Table of maximum atomic spin moment and formation energy for crystals that contain yttrium

The following table holds calculated values. It gives the maximum atomic spin moment and formation energy for 9 crystals that contain yttrium. The calculations used PBE in VASP.

| crystal | max. spin moment of an atom (μB) | formation energy (eV/atom) |
|---|---|---|
| Y4ZrCo25 (Cmmm) | 1.55 | −0.113 |
| Y3VCo8 (R3m) | 1.33 | −0.152 |
| Y4Fe16B3C (P-6m2) | 2.52 | −0.202 |
| YAl5Fe2Cu5 (Cm) | 1.92 | −0.235 |
| Y8MnGa3 (P6_3mc) | 2.12 | −0.322 |
| Y8In3Co (P6_3mc) | 0.00 | −0.381 |
| YVSi3 (P6_3/mmc) | 0.00 | −0.540 |
| Y3Al2Ni6 (Im-3m) | 0.00 | −0.562 |
| YCoGe (Pnma) | 0.00 | −0.668 |

In most cases, the crystal with the higher formation energy also has the larger maximum atomic spin moment. Y3VCo8 and Y8MnGa3 form an exception. Y3VCo8 has the higher formation energy of the two, with −0.152 eV/atom against −0.322 eV/atom. Its maximum atomic spin moment, however, is smaller, with 1.33 μB against 2.12 μB.